Table of formation energy and maximum zone-centre phonon frequency without LO shift for crystals of three elements

Listed below are 7 crystals of three elements with their formation energy and maximum zone-centre phonon frequency without LO shift, all calculated in the unnamed code with PBEsol.

\begin{tabular}{lrr}
\hline
crystal & formation energy (eV/atom) & max. phonon at Γ, no LO shift (cm⁻¹) \\
\hline
TiAlN (I-4m2) & -0.865 & 665.3 \\
Al2CoCu (Heusler) & -0.384 & 331.3 \\
TiAgIr2 (P4/mmm) & -0.304 & 225.7 \\
CrNiSe2 (P-3m1) & -0.300 & 218.8 \\
In7Au4Pd (P-43m) & -0.200 & 160.3 \\
In2PN (Pmn2\_1) & 0.026 & 499.7 \\
Zr4Bi4C (I4/mmm) & 0.269 & 441.2 \\
\hline
\end{tabular}

Sorting the table by maximum zone-centre phonon frequency without LO shift leaves the formation energy without a clear pattern. Of the crystals listed, TiAlN has the highest maximum zone-centre phonon frequency without LO shift, at 665.3 cm⁻¹, and In7Au4Pd the lowest, at 160.3 cm⁻¹.